Calculated minimum direct gaps of crystals that contain silicon

Here we look at 6 crystals that contain silicon. Their minimum direct gaps, given in the table, come from calculations with DD-PBE0 carried out in VASP. The crystal structures used here had been relaxed beforehand with another method, HSE06. Only the mean atomic mass does not stem from the calculations, since the formula already determines it.

```
crystal	structure	minimum direct gap (eV)	mean atomic mass (u)
SiSn	P6_3mc	0.74	73
SiGe	P6_3mc	1.14	50
MgSiP2	I-42d	1.92	29
SiC	P6_3mc	4.19	20
HfSiO4	I4_1/amd	8.44	45
CaSi2O5	C2/c	8.49	22
```

Of all the crystals in the table, CaSi2O5 has the largest minimum direct gap, 8.49 eV, and SiSn the smallest, 0.74 eV. Broadly speaking, the crystals with a larger minimum direct gap are those with a lower mean atomic mass, though the link is a tendency rather than a rule. HfSiO4 and MgSiP2 go against this tendency. HfSiO4 has the larger minimum direct gap (8.44 eV against 1.92 eV), yet its mean atomic mass is higher: 45 u against 29 u. The crystals HfSiO4 and CaSi2O5 have nearly the same minimum direct gap, 8.44 eV and 8.49 eV, yet their mean atomic mass differs clearly: 45 u against 22 u.